**Computed values of Debye temperature, Poisson's ratio and volume per atom for crystals of space group P2_1**

Listed here are 10 crystals of space group P2_1 together with their Debye temperature, Poisson's ratio and volume per atom, each calculated with PET-OMat-S in UPET.

| crystal | elastic Debye temperature (K) | Poisson's ratio | volume per atom (Å³) |
|---|---|---|---|
| WTeO6 | 563.95 | 0.1682 | 13.6 |
| GaFe2P | 490.71 | 0.2656 | 11.8 |
| Ru2Sb2TeS | 363.91 | 0.2393 | 20.7 |
| FePdSiGe | 363.91 | 0.3074 | 13.4 |
| Re2SiGe | 348.95 | 0.3195 | 14.5 |
| Mn2AlSb | 330.09 | 0.3296 | 15.6 |
| Pd2Sb2PBr | 219.41 | 0.3653 | 21.7 |
| AlInAg2Se4 | 178.29 | 0.3546 | 27.5 |
| Ba2SnPbS4 | 176.23 | 0.2705 | 31.6 |
| LiAgSe | 148.54 | 0.3951 | 19.2 |

Of the crystals in the table, LiAgSe has the highest Poisson's ratio (0.3951) and WTeO6 the lowest (0.1682). There is a general tendency for the Poisson's ratio to be lower in crystals whose Debye temperature is higher. Comparing Mn2AlSb with Ba2SnPbS4 gives a counterexample. The Debye temperature is higher for Mn2AlSb (330.09 K against 176.23 K), while the Poisson's ratio is higher (0.3296 against 0.2705).